### Antimony-doped crystals: distance to the site's neighbours, change in volume per atom and density of states near the Fermi level

This table gives calculated values of the distance to the site's neighbours, change in volume per atom and density of states near the Fermi level for 10 antimony-doped crystals, with every calculation done in the unnamed code at the HSE12s level.

```
crystal  crystal structure                      defect  mean distance to neighbours (Å)  change in volume (%)  DOS within 0.4 eV of the Fermi level (states/eV per atom)
Nb3Si                Pm-3n  Sb-doped, cell of 32 atoms                            2.926                  1.46                                                       0.87
Y5Si3             P6_3/mcm  Sb-doped, cell of 32 atoms                            3.268                  0.91                                                       0.49
Hf5Ge3            P6_3/mcm  Sb-doped, cell of 32 atoms                            2.982                  1.14                                                       0.41
Mo3Ge                Pm-3n  Sb-doped, cell of 32 atoms                            2.799                  1.25                                                       0.41
BaRuO3                R-3m  Sb-doped, cell of 30 atoms                            1.972                  2.79                                                       0.32
AgPtBi2              P-3m1  Sb-doped, cell of 36 atoms                            2.847                 -0.45                                                       0.31
Sc2BiP            P6_3/mmc  Sb-doped, cell of 32 atoms                            2.938                 -0.35                                                       0.27
TaGe2               P6_222  Sb-doped, cell of 27 atoms                            2.851                  1.69                                                       0.27
Ag                P6_3/mmc  Sb-doped, cell of 36 atoms                            2.985                  0.76                                                       0.25
BaNb4O6             P4/mmm  Sb-doped, cell of 33 atoms                            2.197                  2.60                                                       0.18
```

There is no clear link between the distance to the site's neighbours and the density of states near the Fermi level in the data collected here. At 0.87 states/eV per atom, the density of states near the Fermi level of Sb-doped Nb3Si is the highest in the table, whereas Sb-doped BaNb4O6 has the lowest density of states near the Fermi level, with 0.18 states/eV per atom.